The table lists defect formation energy and maximum gap near the Fermi level for 9 point defects in crystals that contain mercury, all calculated at the PBEsol level with SIESTA 5.4.2.

| crystal | crystal structure | defect | defect formation energy (eV) | max. gap near the Fermi level (eV) |
|---|---|---|---|---|
| Zn3HgSeS3 | P3m1 | Se interstitial, cell of 33 atoms | 1.9 | 1.2 |
| ZnCdHgS3 | P3m1 | S vacancy (next to 3 Cd and 1 Hg), +2% biaxial strain in the (0001) plane, cell of 23 atoms | 2.7 | 1.5 |
| MgHgSe2 | Cm | Hg vacancy, +2% biaxial strain in the (10-10) plane, cell of 35 atoms | 2.6 | 0.6 |
| Zn5HgSe6 | Pm | Se vacancy (site 2 of 6), cell of 23 atoms | 3.6 | 1.0 |
| Cd5HgS6 | P3m1 | Hg-on-Cd antisite (site 4 of 5), cell of 36 atoms | 0.5 | 0.8 |
| Zn3Hg2S5 | R3m | Hg vacancy (site 1 of 2), cell of 29 atoms | 2.3 | 0.9 |
| Cd2HgSeS2 | P3m1 | F interstitial, cell of 25 atoms | −1.6 | 0.4 |
| ZnHg3Se2S2 | Pmm2 | Se vacancy, cell of 31 atoms | 2.4 | 0.9 |
| MgZnHgTe3 | P3m1 | Hg-on-Zn antisite, cell of 24 atoms | 0.2 | 0.4 |

Splitting the table, the 6 crystals that contain zinc give a mean maximum gap near the Fermi level of 1.0 eV, and the remaining ones 0.6 eV. In general, defect formation energy and maximum gap near the Fermi level go up together here, with a few departures. Not every pair fits. The Hg vacancy in MgHgSe2 has 2.6 eV for the defect formation energy and the Se interstitial in Zn3HgSeS3 has 1.9 eV, but the maximum gap near the Fermi level of the Hg vacancy in MgHgSe2 (0.6 eV) is smaller than that of the Se interstitial in Zn3HgSeS3 (1.2 eV). Defect energies are for neutral defects, with atoms exchanged with the pure elements.